A survey of formation energy, volume per atom and band gap in crystals of space group R3m that contain sulfur

Calculations with PBEsol in VASP 6.6.1 supplied the formation energy, volume per atom and band gap for the 17 crystals of space group R3m that contain sulfur listed here. Mean atomic masses follow from the chemical formulas and are therefore not computed quantities.

```
crystal      formation energy (eV/atom)  mean atomic mass (u)  volume per atom (Å³)  band gap (eV)
Al3AsS3                          -0.122                    36                  19.0           0.00
Zn5TeSe2S2                       -0.629                    68                  22.2           0.32
Hg4Te2SeS                        -0.136                   146                  30.8           0.00
MnHgSeS                          -0.381                    92                  20.2           0.00
Cd2Hg3Se2S3                      -0.347                   108                  26.6           0.00
AlAgTeS                          -0.367                    74                  20.2           0.00
AlAgS2                           -0.716                    50                  18.0           1.67
Sb3AsS3                          -0.066                    77                  27.7           1.43
Cd5Te4S                          -0.397                   110                  32.2           0.26
MgZn2BeS4                        -0.977                    37                  18.7           2.65
ZnCd3Se2S2                       -0.592                    78                  25.0           0.53
Zn4Te2SeS                        -0.517                    78                  24.3           0.38
Rb2SI3Cl3                        -0.922                    77                  33.4           0.99
Zn3Be2Se4S                       -0.699                    56                  19.6           1.98
Cd3Hg2SeS4                       -0.435                    95                  25.8           0.00
InAgSeS                          -0.347                    83                  20.4           0.00
Zn3Hg2TeS4                       -0.453                    85                  23.1           0.00
```

The spread in volume per atom is bounded by AlAgS2, at 18.0 Å³, and Rb2SI3Cl3, at 33.4 Å³. Broadly speaking, mean atomic mass and volume per atom increase together in this table. One departure from the rule concerns MnHgSeS and Sb3AsS3. Although MnHgSeS has the higher mean atomic mass (92 u, compared with 77 u), its volume per atom of 20.2 Å³ is smaller than the 27.7 Å³ of Sb3AsS3. Cd3Hg2SeS4 and Rb2SI3Cl3 form another exception: Cd3Hg2SeS4 has the higher mean atomic mass (95 u against 77 u), yet its volume per atom of 25.8 Å³ is smaller than the 33.4 Å³ of Rb2SI3Cl3. Similar mean atomic masses of 78 u and 77 u conceal a clear difference in volume per atom between Zn4Te2SeS and Rb2SI3Cl3: 24.3 Å³ compared with 33.4 Å³.